### Outward shift of the neighbours and defect formation energy of point defects in crystals that contain tungsten

I run LDA calculations in SIESTA for 8 point defects in crystals that contain tungsten, and the table shows the resulting outward shift of the neighbours and defect formation energy.

```
crystal   crystal structure                                      defect  mean outward shift of neighbours (Å)  defect formation energy (eV)
WMoSe2S2              P-6m2                Mo vacancy, cell of 23 atoms                                  0.02                          7.01
WMoO4                 P-6m2   O vacancy (next to 3 W), cell of 23 atoms                                 -0.01                          5.39
WMoSe4                P-6m2                Mo vacancy, cell of 23 atoms                                 -0.07                          5.16
TiWSeS3                P3m1                 W vacancy, cell of 23 atoms                                  0.00                          5.08
WSeS                     Pm   S vacancy (site 2 of 4), cell of 23 atoms                                 -0.06                          3.86
WS2                P6_3/mmc                 S vacancy, cell of 23 atoms                                 -0.04                          3.71
Ir2RuWO8               Cmm2  Ir vacancy (site 2 of 2), cell of 23 atoms                                  0.14                          1.39
TaWS4                     –   W-on-Ta antisite, sheet, cell of 36 atoms                                 -0.03                          0.58
```

In this table, the defect formation energy does not follow the outward shift of the neighbours in any clear way. The outward shift of the neighbours is largest for the Ir vacancy in Ir2RuWO8, at 0.14 Å, and smallest for the Mo vacancy in WMoSe4, at -0.07 Å. Each defect is neutral, and its energy is for atoms exchanged with the pure elements.